Computed substitution energy and distance to the site's neighbours across tin-doped crystals that contain aluminium

Here you will find 13 tin-doped crystals that contain aluminium with their substitution energy and distance to the site's neighbours, each value calculated using PET-OMat-S as implemented in UPET 0.3.1.

```
crystal        crystal structure                      defect  substitution energy (eV)  mean distance to neighbours (Å)
Al2SbAs                      R3m  Sn-doped, cell of 28 atoms                     0.903                           2.7810
AlFe                   CsCl type  Sn-doped, cell of 32 atoms                     1.455                           2.5558
Al3In3SbAs3P2               P31m  Sn-doped, cell of 36 atoms                     1.048                           2.6993
Al3CuP2Se2                 P-4m2  Sn-doped, cell of 32 atoms                     2.674                           2.5804
GaAlAs2                       Cm  Sn-doped, cell of 24 atoms                     1.229                           2.6470
Al5Cu3Ru2                 P4/mmm  Sn-doped, cell of 40 atoms                     1.256                           2.8315
Al3In5As4P4                   Cm  Sn-doped, cell of 32 atoms                     0.478                           2.6189
Zr3AlIn2                  P4/mmm  Sn-doped, cell of 24 atoms                     0.050                           3.0542
Al5Ga2Sb2As5                 R3m  Sn-doped, cell of 42 atoms                     1.131                           2.7457
Al5InN6                       Cm  Sn-doped, cell of 36 atoms                     3.867                           2.0838
TiTaAl6                   P4/mmm  Sn-doped, cell of 32 atoms                     0.828                           2.8990
HfNbAl6                     C2/m  Sn-doped, cell of 24 atoms                     0.645                           2.9530
Zn3Al5                      P2/m  Sn-doped, cell of 32 atoms                     0.683                           2.9586
```

At 3.0542 Å, Sn-doped Zr3AlIn2 tops the table in distance to the site's neighbours, while Sn-doped Al5InN6 sits at the bottom with 2.0838 Å. Crystals with a higher substitution energy tend to have a smaller distance to the site's neighbours, though the trend has exceptions. Sn-doped Al5Cu3Ru2 runs against this trend. Its substitution energy is higher than that of Sn-doped Al3In5As4P4 (1.256 eV against 0.478 eV), yet its distance to the site's neighbours is larger (2.8315 Å against 2.6189 Å).

Only neutral defects are considered, and the energies assume atoms are exchanged with the pure elements.